Calculated densities of states near the Fermi level for crystals of space group P-6m2 that contain iodine

VASP 6.6.1 was used with r2SCAN+rVV10 to calculate densities of states near the Fermi level. The calculations cover 9 crystals of space group P-6m2 that contain iodine. The table below gives the results. The crystal structures were relaxed beforehand with PBE+D3(BJ). The mean atomic mass is fixed by the composition. The calculations play no part in it.

| crystal | mean atomic mass (u) | DOS within 0.2 eV of the Fermi level (states/eV per atom) |
|---|---|---|
| BiSbAs2I2 | 122.4 | 0.96 |
| NbMoI2N2 | 78.4 | 0.64 |
| TaBi2SbI2 | 162.4 | 0.63 |
| NbSbP2I2 | 88.4 | 0.60 |
| WMoP2I2 | 99.3 | 0.55 |
| WPI | 113.9 | 0.55 |
| VSbAs2I2 | 96.1 | 0.52 |
| TaSbP2I2 | 103.1 | 0.44 |
| WMoI2N2 | 93.6 | 0.43 |

The density of states near the Fermi level is highest for BiSbAs2I2 (0.96 states/eV per atom) and lowest for WMoI2N2 (0.43 states/eV per atom). Knowing the mean atomic mass of a crystal in this table says little about its density of states near the Fermi level.